A table of density of states near the Fermi level, Fermi velocity and degree of spin polarisation near the Fermi level for crystals of two elements

What the table holds is the density of states near the Fermi level, Fermi velocity and degree of spin polarisation near the Fermi level of 8 crystals of two elements, and every value comes from an LAK calculation run in VASP. One thing to keep in mind is that the structures were relaxed beforehand with a different method, PBEsol.

\begin{tabular}{lrrr}
\hline
crystal & DOS within 0.2 eV of the Fermi level (states/eV per atom) & mean Fermi velocity (×10⁵ m/s) & degree of spin polarisation (\%) \\
\hline
FePt (CsCl type) & 1.131 & 3.9 & 74.3 \\
CoNi (CsCl type) & 0.981 & 4.1 & 72.5 \\
Fe3Sn (Fm-3m) & 0.814 & 3.4 & 64.9 \\
CoPt (WC type) & 0.805 & 4.4 & 67.7 \\
GdPd (Cmcm) & 0.570 & 4.9 & 10.1 \\
CrN (rock salt) & 0.393 & 2.5 & 74.6 \\
MnNi3 (Cu3Au type) & 0.364 & 5.0 & 29.2 \\
Fe3Co (P4/mmm) & 0.303 & 6.5 & 26.1 \\
\hline
\end{tabular}

Of all the crystals here, CrN gives the highest degree of spin polarisation near the Fermi level, 74.6 %, and GdPd the lowest degree of spin polarisation near the Fermi level, 10.1 %. There's a trend here: go to a higher degree of spin polarisation near the Fermi level and the Fermi velocity tends to be lower. Take CoNi and Fe3Sn, though. The degree of spin polarisation near the Fermi level of CoNi is higher, 72.5 % to 64.9 %, but its Fermi velocity, at 4.1 ×10⁵ m/s, is higher than the 3.4 ×10⁵ m/s of Fe3Sn.